# Outward shift of the neighbours and defect formation energy in gallium vacancies

This table gives outward shift of the neighbours and defect formation energy for 8 gallium vacancies, all values calculated with PET-OMat-S in UPET 0.3.1.

```
crystal,crystal structure,defect,mean outward shift of neighbours (Å),defect formation energy (eV)
ZnGa2Te4,I-4,"Ga vacancy (site 2 of 2), cell of 34 atoms",-0.480,2.1
GaTe,–,"Ga vacancy (site 3 of 3), sheet, cell of 35 atoms",-0.179,1.5
Ga3Pt2,P-3m1,"Ga vacancy (11-fold site), cell of 29 atoms",-0.067,0.2
AlGa3In2P6,P3m1,"Ga vacancy (site 2 of 3), cell of 35 atoms",-0.012,4.2
GaPt,P2_13,"Ga vacancy, cell of 31 atoms",0.014,1.7
AlGa2InO6,R3,"Ga vacancy (site 2 of 2), cell of 39 atoms",0.176,8.7
ScGaCu2O4,P-3m1,"Ga vacancy, cell of 31 atoms",0.183,6.3
GaInN2,R3m,"Ga vacancy, cell of 27 atoms",0.342,6.6
```

The Ga vacancy in AlGa2InO6 has the highest defect formation energy in the table, at 8.7 eV, and the Ga vacancy in Ga3Pt2 the lowest, at 0.2 eV. Crystals with a higher defect formation energy generally have a larger outward shift of the neighbours. Although the defect formation energy of the Ga vacancy in ZnGa2Te4 is higher than that of the Ga vacancy in Ga3Pt2 (2.1 eV against 0.2 eV), its outward shift of the neighbours is smaller (-0.480 Å against -0.067 Å). Defect energies are for neutral defects, with atoms exchanged with the pure elements.